The table lists outward shift of the neighbours, maximum shift of a host atom and defect formation energy for 8 point defects in crystals that contain sulfur, calculated with LDA in Quantum ESPRESSO.

```json
[
  {"crystal": "CdHgSeS", "crystal structure": "P3m1", "defect": "Hg vacancy, cell of 35 atoms", "mean outward shift of neighbours (Å)": -0.3, "max. shift of a host atom (Å)": 0.36, "defect formation energy (eV)": 2.0},
  {"crystal": "ZnS", "crystal structure": "zinc blende", "defect": "S vacancy, cell of 31 atoms", "mean outward shift of neighbours (Å)": -0.3, "max. shift of a host atom (Å)": 0.35, "defect formation energy (eV)": 4.0},
  {"crystal": "ZnCd3S4", "crystal structure": "Cm", "defect": "Cd-on-Zn antisite, cell of 32 atoms", "mean outward shift of neighbours (Å)": 0.2, "max. shift of a host atom (Å)": 0.17, "defect formation energy (eV)": 0.4},
  {"crystal": "Zn4SeS3", "crystal structure": "P3m1", "defect": "Zn vacancy (site 4 of 4), cell of 31 atoms", "mean outward shift of neighbours (Å)": -0.1, "max. shift of a host atom (Å)": 0.15, "defect formation energy (eV)": 3.9},
  {"crystal": "Cd2SeS", "crystal structure": "Pmn2_1", "defect": "Se-on-S antisite, cell of 32 atoms", "mean outward shift of neighbours (Å)": 0.1, "max. shift of a host atom (Å)": 0.09, "defect formation energy (eV)": 0.3},
  {"crystal": "Sn6Te2SeS3", "crystal structure": "C2/m", "defect": "Se-on-S antisite (site 2 of 2), cell of 24 atoms", "mean outward shift of neighbours (Å)": 0.1, "max. shift of a host atom (Å)": 0.06, "defect formation energy (eV)": 0.2},
  {"crystal": "MoSeS", "crystal structure": "P6_3mc", "defect": "Se vacancy, cell of 23 atoms", "mean outward shift of neighbours (Å)": 0.0, "max. shift of a host atom (Å)": 0.05, "defect formation energy (eV)": 2.9},
  {"crystal": "TaWS4", "crystal structure": "–", "defect": "W-on-Ta antisite, sheet, cell of 36 atoms", "mean outward shift of neighbours (Å)": 0.0, "max. shift of a host atom (Å)": 0.05, "defect formation energy (eV)": 0.5}
]
```

On the whole, the defect formation energy is lower for crystals whose outward shift of the neighbours is larger. The tendency fails for the Cd-on-Zn antisite in ZnCd3S4 compared with the Se-on-S antisite in Sn6Te2SeS3. Its outward shift of the neighbours is larger (0.2 Å against 0.1 Å), but its defect formation energy is higher (0.4 eV against 0.2 eV).

Defect energies are given for neutral defects, with atoms exchanged with the pure elements.